The table lists the maximum atomic spin moment, mean nearest-neighbour distance and ionisation energy of 7 single layers, which we calculate with r2SCAN in VASP 6.6.1.

```
crystal,max. spin moment of an atom (μB),mean nearest-neighbour distance (Å),ionisation energy (eV)
Cr2AsPS8,3.0,2.1550,6.23
FeCl3,4.0,2.3807,7.88
VSeS,1.1,2.4029,6.05
CrBr3,3.0,2.5097,7.00
CrFeBr6,3.9,2.5116,7.09
ZnCoBr4,2.6,2.5971,6.83
CoI2,2.5,2.7991,5.99
```

The ionisation energy is highest for FeCl3, at 7.88 eV, and lowest for CoI2, at 5.99 eV. In most cases, a larger maximum atomic spin moment goes with a higher ionisation energy. The tendency does not hold for Cr2AsPS8 and ZnCoBr4. Although Cr2AsPS8 has the larger maximum atomic spin moment of the two, 3.0 μB against 2.6 μB, its ionisation energy of 6.23 eV is lower than the 6.83 eV of ZnCoBr4.